A table of minimum direct gap, ionisation energy and electron affinity for films with (11-20) faces

The minimum direct gap, ionisation energy and electron affinity given below for 8 films with (11-20) faces come from calculations with r2SCAN in GPAW 26.7.0. The crystal structures had been relaxed beforehand with PBE.

| crystal | crystal structure | film | minimum direct gap (eV) | ionisation energy (eV) | electron affinity (eV) |
|---|---|---|---|---|---|
| LiBC(11-20) | P6_3/mmc | 8.2 Å | 1.479 | 4.71 | 3.2 |
| GeTe(11-20) | – | 13 Å, Ge at the surface | 0.863 | 4.93 | 4.1 |
| GaAs(11-20) | wurtzite | 10.1 Å | 1.494 | 5.39 | 3.9 |
| GaAlAs2(11-20) | R3m | 10.2 Å | 1.383 | 5.42 | 4.3 |
| ZnHgTeSe(11-20) | R3m | 6.6 Å | 1.466 | 5.55 | 4.1 |
| GaAlP2(11-20) | P3m1 | 3.9 Å | 2.546 | 6.13 | 3.7 |
| Zn2SeS(11-20) | P3m1 | 3.9 Å | 3.374 | 6.43 | 3.1 |
| BN(11-20) | wurtzite | 7.7 Å | 4.829 | 6.89 | 2.4 |

BN(11-20) stands out with the largest minimum direct gap, 4.829 eV, whereas the smallest value, 0.863 eV, is found for GeTe(11-20). There is a general tendency for the electron affinity to be smaller where the minimum direct gap is larger. A counterexample is GaAs(11-20), whose minimum direct gap (1.494 eV) is larger than that of LiBC(11-20) (1.479 eV) but whose electron affinity (3.9 eV) is larger than the value for LiBC(11-20) (3.2 eV).